Calculations with BLYP in VASP gave the density and volume per atom of 9 crystals that contain hafnium, which are collected in the table below. The column of mean atomic mass followed from the formula alone and was not part of the calculated results.

```
crystal             mean atomic mass (u)  density (g/cm³)  volume per atom (Å³)
La3Hf (Cu3Au type)                   149             7.21                  34.3
HfIn4SiO6 (P1)                        63             4.81                  21.9
HfIn4SiO6 (C2)                        63             6.41                  16.4
HfN (zinc blende)                     96            10.49                  15.2
HfO2 (rutile)                         70             8.95                  13.0
HfC (rock salt)                       95            12.19                  13.0
HfO2 (P2_1/c)                         70             9.68                  12.0
HfO2 (fluorite)                       70            10.40                  11.2
HfB2 (P6/mmm)                         67            10.82                  10.2
```

The largest volume per atom in the table was that of La3Hf (34.3 Å³), and the smallest was that of HfB2 (10.2 Å³). A lower density was usually found in the crystals whose volume per atom was larger. One exception was HfC, whose volume per atom of 13.0 Å³ was larger than the 11.2 Å³ of HfO2 (fluorite), while its density, 12.19 g/cm³, was higher than that of HfO2 (fluorite), 10.40 g/cm³. Since density is the mean atomic mass divided by the volume per atom, the heavier atoms of HfC (95 u, compared with 70 u for HfO2 (fluorite)) accounted for its greater density, although its atoms occupied more room. The tendency was likewise broken by HfN relative to HfO2 (P2_1/c). With 15.2 Å³, the volume per atom of HfN was larger than the 12.0 Å³ of HfO2 (P2_1/c), whereas the density of HfN was higher, at 10.49 g/cm³ compared with 9.68 g/cm³. Although each atom of HfN took up more volume, HfN was denser than HfO2 (P2_1/c). This was because its average atomic mass, 96 u, was higher than that of HfO2 (P2_1/c), 70 u.